This brief covers 6 crystals of four elements. Their mean nearest-neighbour distance, Fermi velocity and formation energy were calculated with TPSS, run in VASP.

```
crystal   structure  mean nearest-neighbour distance (Å)  mean Fermi velocity (×10⁵ m/s)  formation energy (eV/atom)
InBAsP         Pmm2                                2.193                            5.66                        0.17
MnFeCoPt       P4mm                                2.509                            3.27                       -0.14
LiGaAgPt      F-43m                                2.699                            9.96                       -0.40
TiAlPtW        P4mm                                2.689                            3.46                       -0.44
LiGaInPt      F-43m                                2.761                           10.96                       -0.51
TiAlPtRu       P4mm                                2.642                            3.37                       -0.87
```

On the whole, the Fermi velocity rises with the mean nearest-neighbour distance. TiAlPtRu and InBAsP run against this: TiAlPtRu has the larger mean nearest-neighbour distance (2.642 Å against 2.193 Å), yet its Fermi velocity is lower, 3.37 ×10⁵ m/s against 5.66 ×10⁵ m/s.